This table covers 11 crystals that contain tin. The columns give effective electron mass, effective hole mass and band gap, calculated with LDA in SIESTA. The crystal structures were relaxed beforehand with PBE, a different method. The mean atomic mass is not a calculated result. It follows from the formula.

| crystal | structure | electron mass (mₑ) | hole mass (mₑ) | mean atomic mass (u) | band gap (eV) |
|---|---|---|---|---|---|
| SiGe3Sn4O16 | Pmm2 | 0.182 | 1.4 | 40.70 | 0.706 |
| Zn2GeSnO6 | R3 | 0.190 | 2.3 | 41.81 | 1.545 |
| Si3GeSn4O16 | Pmm2 | 0.238 | 1.4 | 36.99 | 1.424 |
| SnSiO4 | I4_1md | 0.269 | 1.4 | 35.13 | 1.855 |
| Ba2TiSnO6 | P4/mmm | 0.272 | 1.3 | 53.72 | 1.367 |
| TaSn2BiO6 | Fm-3m | 0.302 | 0.3 | 72.33 | 0.452 |
| Sr2ZrSnO6 | P4/mmm | 0.305 | 1.3 | 48.12 | 2.070 |
| Cs2CdSnI6 | P4/m | 0.365 | 0.3 | 125.83 | 0.697 |
| Ag2SnCl6 | P4/mnc | 0.415 | 2.4 | 60.79 | 1.052 |
| Zn2CdSnO4 | C2/m | 0.419 | 1.7 | 53.23 | 0.929 |
| Rb2CdSnI6 | P4/m | 0.506 | 0.3 | 116.35 | 0.950 |

Rb2CdSnI6 has the largest effective electron mass in the table, 0.506 mₑ. The smallest effective electron mass belongs to SiGe3Sn4O16, with 0.182 mₑ. A higher mean atomic mass mostly goes with a larger effective electron mass. Compare TaSn2BiO6 and Zn2CdSnO4. For TaSn2BiO6, the mean atomic mass is 72.33 u, for Zn2CdSnO4 it is 53.23 u. So the mean atomic mass of TaSn2BiO6 is higher. But the effective electron mass of TaSn2BiO6, 0.302 mₑ, is smaller than that of Zn2CdSnO4, 0.419 mₑ. The calculations say nothing about whether each crystal can be made. Some of them exist only on paper.